For this table I ran Quantum ESPRESSO 7.5 with PBE+D3(BJ) on 7 crystals of two elements and took their band gaps from the output. I should mention that the geometries were relaxed beforehand with PBEsol. Keep in mind that the mean atomic mass is not a computed result. It is fixed by the composition.

```
crystal,mean atomic mass (u),band gap (eV)
SiO2 (rutile),20.03,5.4
NaO (P-62m),19.49,1.9
Al2S3 (Cc),30.03,2.9
Bi2O3 (P-42_1c),93.19,1.4
CdO (P4_2/mnm),64.20,0.0
LaAl6 (P4/nbm),42.97,0.0
ZnO (wurtzite),40.69,0.8
```

Where the band gap is larger, the mean atomic mass is mostly lower. Compare Bi2O3 with LaAl6. The band gap of Bi2O3 is 1.4 eV, that of LaAl6 0.0 eV, but the mean atomic mass of Bi2O3, 93.19 u, is higher than that of LaAl6, 42.97 u.